Table of gap between filled and empty levels and maximum atomic spin moment for point defects in crystals that contain phosphorus

The table lists the gap between filled and empty levels and maximum atomic spin moment of 9 point defects in crystals that contain phosphorus, calculated with PBEsol in GPAW 26.7.0.

| crystal | crystal structure | defect | gap between filled and empty levels (eV) | max. spin moment of an atom (μB) |
|---|---|---|---|---|
| MnP2O6 | P-31m | Cl-doped, cell of 27 atoms | 0.025 | 4.39 |
| Ba3Sr3P4O16 | C2/m | Cl-doped, cell of 26 atoms | 0.902 | 0.26 |
| AlIn3P4 | P-43m | P interstitial, cell of 33 atoms | 0.031 | 0.18 |
| PbPSe3 | P2_1/c | I-doped, cell of 40 atoms | 0.105 | 0.15 |
| K4Na4AsPCl2 | Pm | P interstitial, cell of 25 atoms | 0.052 | 0.14 |
| Al3InP4 | P-43m | P vacancy, cell of 31 atoms | 0.000 | 0.05 |
| Al5As3P2 | Cm | As vacancy (site 1 of 3), cell of 29 atoms | 0.000 | 0.05 |
| BP | – | O-doped, sheet, cell of 32 atoms | 0.021 | 0.03 |
| Li4PH | C2/c | H vacancy, cell of 23 atoms | 0.000 | 0.03 |

In general, where the maximum atomic spin moment is larger, the gap between filled and empty levels is larger too. Compare Cl-doped MnP2O6 and I-doped PbPSe3. The maximum atomic spin moment of Cl-doped MnP2O6 is larger, 4.39 μB against 0.15 μB, yet its gap between filled and empty levels of 0.025 eV is smaller than the 0.105 eV of I-doped PbPSe3.